For 12 arsenic vacancies in crystals that contain arsenic, the defect formation energy and outward shift of the neighbours were calculated with SevenNet-l3i5+D3(BJ) in SevenNet 0.13.0 and are given below.

| crystal | crystal structure | defect | defect formation energy (eV) | mean outward shift of neighbours (Å) |
|---|---|---|---|---|
| B5SbAs4 | R3m | As vacancy (site 2 of 4), cell of 29 atoms | 3.8 | 0.044 |
| Al2AsP | P-4m2 | As vacancy, cell of 31 atoms | 3.6 | -0.411 |
| Al3SbAs2 | P3m1 | As vacancy (site 4 of 4), cell of 35 atoms | 2.9 | -0.488 |
| Al4GaAs2P3 | R3m | As vacancy (next to 1 Al and 3 Ga), cell of 29 atoms | 2.8 | -0.409 |
| Ga4In2SbAs5 | P3m1 | As vacancy (site 1 of 5), cell of 35 atoms | 2.7 | -0.415 |
| AlGa6As7 | R3m | As vacancy (site 6 of 7), cell of 41 atoms | 2.6 | -0.427 |
| Ga6As5P | P3m1 | As vacancy (site 3 of 5), cell of 35 atoms | 2.6 | -0.331 |
| AlInAs2 | P-4m2 | As vacancy, +2% biaxial strain in the (001) plane, cell of 31 atoms | 2.6 | -0.440 |
| In3SbAs2 | P3m1 | As vacancy (site 2 of 4), cell of 35 atoms | 1.9 | -0.477 |
| In5Sb3As2 | R3m | As vacancy (site 2 of 2), cell of 29 atoms | 1.9 | -0.408 |
| InAs | zinc blende | As vacancy, cell of 31 atoms | 1.7 | -0.620 |
| GeAsSe | – | As vacancy, sheet, cell of 23 atoms | 0.7 | -0.067 |

The As vacancy in B5SbAs4 has the highest defect formation energy in the table (3.8 eV), and the As vacancy in GeAsSe has the lowest defect formation energy (0.7 eV). The defect formation energy does not follow the outward shift of the neighbours in any clear way. For the As vacancy in Al2AsP and the As vacancy in In5Sb3As2 the outward shift of the neighbours nearly matches (-0.411 Å, -0.408 Å), while the defect formation energy clearly does not (3.6 eV, 1.9 eV). The defects are neutral, and their energies are for atoms exchanged with the pure elements.